Crystals that contain yttrium: formation energy, volume per atom and density

We ran MACE-MPA-0 in MACE 0.3.16 on 12 crystals that contain yttrium. What came out is the formation energy, volume per atom and density you see in the table. The mean atomic mass isn't a calculated result. It follows straight from the formula.

| crystal | mean atomic mass (u) | formation energy (eV/atom) | volume per atom (Å³) | density (g/cm³) |
|---|---|---|---|---|
| Y2SiO5 (Cmcm) | 35.74 | -3.21 | 13.702 | 4.33 |
| Y2Sc4Al3GaIn2N12 (C2) | 37.75 | -1.10 | 11.516 | 5.44 |
| LaYSc2O6 (R3) | 41.37 | -3.53 | 14.836 | 4.63 |
| YFeBC (P4mm) | 41.89 | -0.23 | 12.221 | 5.69 |
| LuYSc2O6 (R3) | 44.98 | -3.69 | 13.098 | 5.70 |
| YInCu2O4 (C2/m) | 49.35 | -1.86 | 15.187 | 5.40 |
| YSc3Ga3In2P9 (P31m) | 52.30 | -0.58 | 19.148 | 4.54 |
| CsYSn2O6 (I-42m) | 55.52 | -2.04 | 14.010 | 6.58 |
| La3Y3Ta2O14 (C2) | 57.70 | -3.56 | 14.596 | 6.56 |
| YAl2Ru3 (P6/mmm) | 74.35 | -0.41 | 16.818 | 7.34 |
| Y2Ga5In (I4/mmm) | 80.16 | -0.51 | 20.644 | 6.45 |
| Y2Sc2AlInSb6 (P2/m) | 95.01 | -0.57 | 27.523 | 5.73 |

The volume per atom runs from 11.516 Å³ for Y2Sc4Al3GaIn2N12 up to 27.523 Å³ for Y2Sc2AlInSb6. Now compare the mean atomic mass with the volume per atom. A higher mean atomic mass mostly comes with a larger volume per atom. The trend isn't perfect. Compare YFeBC with Y2SiO5. Mean atomic mass: 41.89 u and 35.74 u. Volume per atom: 12.221 Å³ and 13.702 Å³. So YFeBC has the higher mean atomic mass, but its volume per atom is smaller. One more case is LuYSc2O6 against LaYSc2O6. The mean atomic mass goes 44.98 u for LuYSc2O6 and 41.37 u for LaYSc2O6. The volume per atom goes 13.098 Å³ for LuYSc2O6 and 14.836 Å³ for LaYSc2O6. So LuYSc2O6 has the higher mean atomic mass, but its volume per atom is smaller. There are 5 crystals here that contain indium. On average their volume per atom is 18.804 Å³, against 14.183 Å³ for the remaining ones.